The density of states near the Fermi level, degree of spin polarisation near the Fermi level and maximum atomic spin moment shown below were not measured but calculated, with MGGAC in VASP 6.6.1, for 7 crystals that contain cobalt. The structures used here were not relaxed with the same method but had been relaxed beforehand with PBEsol.

| crystal | structure | DOS within 0.2 eV of the Fermi level (states/eV per atom) | degree of spin polarisation (%) | max. spin moment of an atom (μB) |
|---|---|---|---|---|
| MnCo | CsCl type | 0.75 | 79.07 | 3.127 |
| YCo2 | cubic Laves | 0.72 | 60.19 | 1.329 |
| Nb2Co7 | C2/m | 1.00 | 44.91 | 1.717 |
| Sc2AlCo | P4/mmm | 0.42 | 12.12 | 1.443 |
| CaCoNiGe2 | I-4m2 | 0.46 | 11.37 | 1.201 |
| Sc2GaCo | P4/mmm | 0.41 | 9.95 | 1.476 |
| Sc2InCo | P4/mmm | 0.43 | 0.87 | 1.471 |

Reading down the column, we find that the density of states near the Fermi level is highest for Nb2Co7, at 1.00 states/eV per atom, and lowest for Sc2GaCo, at 0.41 states/eV per atom. The density of states near the Fermi level and the degree of spin polarisation near the Fermi level generally go up together here: where the density of states near the Fermi level is higher, the degree of spin polarisation near the Fermi level is usually higher too. The comparison of Nb2Co7 with MnCo goes against the trend. Although Nb2Co7 has the higher density of states near the Fermi level of the two, 1.00 states/eV per atom rather than 0.75 states/eV per atom, its degree of spin polarisation near the Fermi level is lower: 44.91 % against 79.07 %. In Sc2AlCo 0.42 states/eV per atom, Sc2GaCo 0.41 states/eV per atom, Sc2InCo 0.43 states/eV per atom, one element is exchanged for the next member of its group, yet the density of states near the Fermi level follows no single direction along the series. Among the crystals listed, 3 contain scandium. Their density of states near the Fermi level averages 0.42 states/eV per atom, compared with 0.73 states/eV per atom for the others.